Calculated density and transverse speed of sound for 7 crystals of space group Pnma follow. Method: PBEsol, program: unnamed code.

```json
[
  {"crystal": "Bi2SeS2", "density (g/cm³)": 7.4, "transverse speed of sound (km/s)": 1.37},
  {"crystal": "GaIr", "density (g/cm³)": 14.8, "transverse speed of sound (km/s)": 1.84},
  {"crystal": "IrGe", "density (g/cm³)": 14.2, "transverse speed of sound (km/s)": 2.11},
  {"crystal": "ThSi", "density (g/cm³)": 9.2, "transverse speed of sound (km/s)": 2.14},
  {"crystal": "BaZrSe3", "density (g/cm³)": 5.9, "transverse speed of sound (km/s)": 2.17},
  {"crystal": "BaZrS3", "density (g/cm³)": 4.6, "transverse speed of sound (km/s)": 2.63},
  {"crystal": "Y2O3", "density (g/cm³)": 6.0, "transverse speed of sound (km/s)": 3.52}
]
```

In most pairs of crystals, the one with the higher density has the lower transverse speed of sound. An exception: IrGe has a higher density than Bi2SeS2 (14.2 g/cm³, 7.4 g/cm³), while its transverse speed of sound of 2.11 km/s is higher than the 1.37 km/s of Bi2SeS2. Of all entries, GaIr shows the highest density (14.8 g/cm³) and BaZrS3 the lowest (4.6 g/cm³).